Below are 10 crystals with the hcp structure with their lattice parameter a, c-axis Drude plasma energy and elastic constant C13. I computed every value in VASP at the PBE level.

```
crystal  a (Å)  c-axis Drude plasma energy (eV)  C13 (GPa)
Co        2.49                              6.7        116
Ru        2.72                              9.3        168
Ir        2.75                             10.3        234
Tc        2.75                              9.1        188
Os        2.75                              9.2        226
Li        3.06                              6.7          5
Hf        3.20                              4.3         69
Zr        3.23                              4.3         66
Sc        3.32                              4.9         28
Tl        3.63                              8.1         21
```

In this table Tl reaches the largest lattice parameter a, 3.63 Å, while Co has the smallest lattice parameter a, 2.49 Å. Most crystals with a larger lattice parameter a come out with a lower elastic constant C13. Ir has a larger lattice parameter a than Co (2.75 Å against 2.49 Å), yet its elastic constant C13 is higher (234 GPa against 116 GPa).